Using VASP and PBE, I worked out the volume per atom and density of 12 crystals that contain oxygen. The results are gathered in the table. Unlike the other values, the mean atomic mass comes straight from the chemical formula.

```
crystal     structure  volume per atom (Å³)  mean atomic mass (u)  density (g/cm³)
CO2             I-42d                  7.86                  14.7             3.10
HfVO4           F-43m                 10.30                  48.9             7.88
Al2O3           P-6m2                 11.47                  20.4             2.95
ZrO2           Pca2_1                 11.60                  41.1             5.88
IrO       zinc blende                 13.64                 104.1            12.67
Mg2SO          P4/mmm                 14.10                  24.2             2.85
Ga2GeO         P4/mmm                 15.76                  57.0             6.01
BaZrO3           Immm                 17.19                  55.3             5.34
Zr2Pb2O3        P-3m1                 18.22                  92.1             8.40
GdO                P1                 19.68                  86.6             7.31
Cd2SO            P3m1                 21.33                  68.2             5.31
Tl3O2            R-3c                 25.51                 129.0             8.40
```

I see a general tendency for the volume per atom to be larger when the mean atomic mass is higher. It is a tendency, not a law. The rule does not hold for IrO compared with BaZrO3. Its mean atomic mass is higher (104.1 u versus 55.3 u), but its volume per atom is smaller (13.64 Å³ versus 17.19 Å³).